Calculated maximum atomic spin moment and density of states near the Fermi level of point defects in crystals that contain cobalt

For 6 point defects in crystals that contain cobalt, the maximum atomic spin moment and density of states near the Fermi level were calculated with revPBE. The calculations were performed with SIESTA, and the results are collected in the table. The geometries were not relaxed in these calculations but had been optimized earlier with PBE.

| crystal | crystal structure | defect | max. spin moment of an atom (μB) | DOS within 0.4 eV of the Fermi level (states/eV per atom) |
|---|---|---|---|---|
| ScCoSn | Fmmm | 25% Ni | 0.002 | 0.983 |
| La2FeCoSi2 | P-4m2 | Si-on-Fe antisite, cell of 24 atoms | 0.124 | 0.671 |
| Zr2VCoH6 | Amm2 | Hf-doped, cell of 30 atoms | 1.069 | 0.414 |
| Al4CoRhRu2 | P4/mmm | 12.5% Mo | 1.278 | 0.485 |
| Fe4Co | R-3m | 25% Mn | 2.569 | 0.747 |
| MnCoNiSn | F-43m | Sn-on-Co antisite, cell of 32 atoms | 3.621 | 0.671 |

For the crystals in the table, the maximum atomic spin moment gives no clear indication of the density of states near the Fermi level.